Overview of band gaps in crystals of space group P2_1/c

The band gaps shown here for 10 crystals of space group P2_1/c come from PBEsol calculations run in FLEUR. Relaxation of the structures had been done with PBE in advance. The mean atomic mass is not a calculated result but follows from the formula. Band gaps calculated with PBEsol are usually smaller than measured ones.

| crystal | band gap (eV) | mean atomic mass (u) |
|---|---|---|
| HfO2 | 3.98 | 70.16 |
| ZrHfO4 | 3.62 | 55.62 |
| ZrO2 | 3.56 | 41.07 |
| La2MgTiO6 | 3.18 | 44.60 |
| SiGeO4 | 2.75 | 27.45 |
| ZrTiO4 | 2.12 | 33.85 |
| ZnGeN2 | 1.44 | 41.51 |
| VWO4 | 0.00 | 49.80 |
| RhSi | 0.00 | 65.50 |
| WMoO4 | 0.00 | 57.30 |

The 3 crystals that contain zirconium have a mean band gap of 3.10 eV, the others one of 1.62 eV. In these data, band gap and mean atomic mass do not appear to be related in any clear way.